# Calculated static permittivity and bulk modulus of crystals of three elements

The following table holds calculated static permittivity and bulk modulus for 12 crystals of three elements. The calculations used PBE and were run in VASP 6.6.1.

```
crystal	structure	static relative permittivity	bulk modulus (GPa)
Cs2GeF6	Fm-3m	6	15.11
MgCdS2	R3m	8	54.53
MgBeSe2	P6_3mc	8	55.23
AlAsO3	R3m	9	101.62
CsCdF3	cubic perovskite	10	53.74
YAlN2	R3m	13	129.09
ScInN2	P3m1	13	129.49
SrMg2Sb2	P-3m1	16	37.93
HfSiC2	P3m1	18	167.55
Hf2SN2	P6_3/mmc	21	170.66
HfGeO4	Cmmm	22	207.62
Zr3GeO8	Cmmm	50	194.64
```

The bulk modulus ranges from 15.11 GPa for Cs2GeF6 to 207.62 GPa for HfGeO4. In most cases, where the static permittivity is higher, the bulk modulus is higher too. The tendency does not hold for SrMg2Sb2 and AlAsO3. Although SrMg2Sb2 has a higher static permittivity (16, compared with 9), its bulk modulus is lower: 37.93 GPa against 101.62 GPa. The comparison of CsCdF3 with MgBeSe2 gives one more exception. The static permittivity is higher for CsCdF3 (10) than for MgBeSe2 (8), whereas CsCdF3's bulk modulus of 53.74 GPa is lower than the 55.23 GPa found for MgBeSe2. Among the crystals, 3 contain hafnium. Their bulk moduli average 181.94 GPa, those of the others 85.71 GPa.